The following 10 films with (001) faces that contain oxygen were calculated with PBEsol in CP2K 2026.2, and the table reports their surface energy, minimum direct gap and electron affinity.

```
crystal	crystal structure	film	surface energy (J/m²)	minimum direct gap (eV)	electron affinity (eV)
ZrTiO4(001)	P2_1	10.2 Å	2.59	2.65	1.335
Sr2TiO4(001)	I4/mmm	12.5 Å	0.72	2.11	2.052
Ba2PbO4(001)	I4/mmm	19.9 Å	0.61	1.37	2.729
Al2SiO5(001)	Cmcm	13.6 Å	1.62	4.87	3.183
ScTaO4(001)	P2/c	10.2 Å	1.47	3.32	3.538
HfTiO4(001)	P2/c	10.1 Å	1.23	2.21	3.831
ZrGeO4(001)	I4_1/a	10.5 Å	1.12	3.72	3.886
ScInO3(001)	C2/m	13.1 Å	0.83	2.77	3.892
MgWO4(001)	P2/c	7.4 Å	1.33	2.91	4.078
SnO2(001)	Pa-3	7.8 Å	1.60	0.54	6.787
```

The minimum direct gap and the electron affinity appear to be unrelated for the crystals considered here. A mean electron affinity of 2.406 eV is found for the 3 crystals that contain titanium, against 4.013 eV for all other entries.